Below are 9 crystals that contain antimony. Their density, maximum atomic spin moment and mean nearest-neighbour distance come from PBE calculations run in GPAW 26.7.0. The mean atomic mass is read off the formula, so it does not depend on the calculations.

| crystal | density (g/cm³) | max. spin moment of an atom (μB) | mean nearest-neighbour distance (Å) | mean atomic mass (u) |
|---|---|---|---|---|
| MnNi2Sb (Heusler) | 8.79 | 3.477 | 2.623 | 74 |
| Cu3WPb3Sb2O14 (P321) | 6.78 | 0.605 | 1.978 | 64 |
| MnPtSb (half-Heusler) | 10.23 | 3.782 | 2.696 | 124 |
| MnWSb2 (P-3m1) | 9.56 | 3.054 | 2.763 | 121 |
| Mn2BiSb (P-6m2) | 8.44 | 3.315 | 2.780 | 110 |
| CeTi2Ge2Sb (P4mm) | 6.42 | 0.661 | 2.804 | 84 |
| MnCo2Sb (Heusler) | 8.98 | 3.366 | 2.605 | 74 |
| Mn2SbAs (P-6m2) | 7.07 | 2.948 | 2.599 | 77 |
| Fe3Sb (Cu3Au type) | 8.48 | 2.512 | 2.716 | 72 |

The maximum atomic spin moment and the density tend to go together. A larger maximum atomic spin moment usually comes with a higher density. MnNi2Sb and MnWSb2 go the other way. Although the maximum atomic spin moment of MnNi2Sb is larger (3.477 μB versus 3.054 μB), its density of 8.79 g/cm³ is lower than the 9.56 g/cm³ found for MnWSb2. The maximum atomic spin moment ranges from 0.605 μB for Cu3WPb3Sb2O14 up to 3.782 μB for MnPtSb. The mean maximum atomic spin moment is 3.324 μB for the 6 crystals that contain manganese and 1.259 μB for those that do not.